Density of states near the Fermi level and Fermi velocity calculated for crystals that contain phosphorus

Using Elk, we computed the density of states near the Fermi level and Fermi velocity of 7 crystals that contain phosphorus at the AM05 level. The results are listed in the table. The structures entering the calculations were taken from an earlier relaxation with PBE. The mean atomic mass listed in the table is not a calculated quantity but follows directly from the chemical formula.

\begin{tabular}{lrrrr}
\hline
crystal & structure & mean atomic mass (u) & DOS within 0.2 eV of the Fermi level (states/eV per atom) & mean Fermi velocity (×10⁵ m/s) \\
\hline
NbP & WC type & 62 & 0.26 & 3.11 \\
MoP & WC type & 63 & 0.41 & 6.04 \\
InP & rock salt & 73 & 0.56 & 7.21 \\
WP & WC type & 107 & 0.40 & 6.61 \\
TaP & WC type & 106 & 0.15 & 4.09 \\
InP & NiAs type & 73 & 0.37 & 6.62 \\
InP & WC type & 73 & 0.49 & 8.47 \\
\hline
\end{tabular}

Values of the Fermi velocity span the interval between 3.11 ×10⁵ m/s, found for NbP, and 8.47 ×10⁵ m/s, found for InP (WC type). For the majority of entries, a crystal whose Fermi velocity is higher than that of another also has a higher density of states near the Fermi level.

This trend is not without exceptions. InP (NiAs type) has a higher Fermi velocity than MoP (6.62 ×10⁵ m/s against 6.04 ×10⁵ m/s), yet its density of states near the Fermi level is lower (0.37 states/eV per atom against 0.41 states/eV per atom). Averaged over the 3 crystals that contain indium, the Fermi velocity is 7.43 ×10⁵ m/s, against 4.96 ×10⁵ m/s for the others.